In the table, 9 point defects in crystals that contain iron are listed together with their maximum atomic spin moment, change in volume per atom and density of states near the Fermi level, obtained from rev-vdW-DF2 calculations performed in VASP.

| crystal | crystal structure | defect | max. spin moment of an atom (μB) | change in volume (%) | DOS within 0.4 eV of the Fermi level (states/eV per atom) |
|---|---|---|---|---|---|
| FeI2 | P-3m1 | 11.1% Ag | 3.399 | 1.6 | 1.032 |
| VFeN2Cl2 | P-6m2 | 12.5% S | 3.391 | 5.3 | 0.321 |
| FeBr2 | CdI2 type | 25% Sb | 3.278 | 8.5 | 0.755 |
| Fe3Co | P4/mmm | 25% Pd | 2.621 | 3.4 | 0.783 |
| Fe2AsI | P4mm | 12.5% Sn | 2.304 | 1.0 | 0.702 |
| Fe2AsCl | P4mm | 12.5% S | 2.271 | -1.0 | 0.594 |
| FeTe | Cmme | Ga-doped, −2.4% biaxial strain in the (001) plane, cell of 32 atoms | 1.986 | 1.0 | 0.860 |
| FeCuSe2 | P4/nmm | 25% Co | 1.676 | 0.1 | 0.892 |
| NbFeSe4 | P-6m2 | Co-doped, cell of 24 atoms | 1.599 | 0.0 | 0.691 |

In general, the change in volume per atom is larger where the maximum atomic spin moment is larger. Compare FeI2 with 11.1% Ag and FeBr2 with 25% Sb: the maximum atomic spin moment is larger for FeI2 with 11.1% Ag (3.399 μB against 3.278 μB), whereas the change in volume per atom of FeI2 with 11.1% Ag is smaller (1.6 % against 8.5 %). This does not follow the tendency. Fe2AsCl with 12.5% S and FeCuSe2 with 25% Co likewise depart from the tendency. The maximum atomic spin moment of Fe2AsCl with 12.5% S is larger (2.271 μB versus 1.676 μB), but its change in volume per atom of -1.0 % is smaller than the 0.1 % obtained for FeCuSe2 with 25% Co. The smallest change in volume per atom was calculated for Fe2AsCl with 12.5% S, -1.0 %, whereas FeBr2 with 25% Sb reaches the largest change in volume per atom in the set, 8.5 %.